**Crystals of space group P4/mmm: lattice parameter a, refractive index at 193 nm, formation energy and refractive index at 589 nm**

We report here the lattice parameter a, refractive index at 193 nm, formation energy and refractive index at 589 nm of 6 crystals of space group P4/mmm, as calculated at the rMS-RPBEl level in VASP 6.6.1. Calculations of this kind do not show whether all of these crystals can be made, and some of them exist only on paper.

| crystal | a (Å) | refractive index at 193 nm | formation energy (eV/atom) | refractive index at 589 nm |
|---|---|---|---|---|
| TaFePb2O6 | 4.0030 | 1.952 | −1.574 | 3.0 |
| TaAlPb2O6 | 3.9777 | 2.005 | −2.004 | 2.7 |
| TaRuPb2O6 | 4.0424 | 2.129 | −1.405 | 3.2 |
| FeSi2 | 2.6785 | 2.359 | −0.354 | 4.1 |
| FeRuSi4 | 3.9195 | 2.529 | −0.348 | 3.9 |
| RuSi2 | 2.8553 | 2.661 | −0.424 | 3.6 |

Of the crystals considered, RuSi2 has the highest refractive index at 193 nm, at 2.661, whereas TaFePb2O6, at 1.952, has the lowest. A higher formation energy is, on the whole, accompanied by a higher refractive index at 193 nm. The comparison of TaFePb2O6 with TaAlPb2O6 runs counter to this trend. Although TaFePb2O6 has the higher formation energy of the two (−1.574 eV/atom against −2.004 eV/atom), its refractive index at 193 nm is lower (1.952 against 2.005).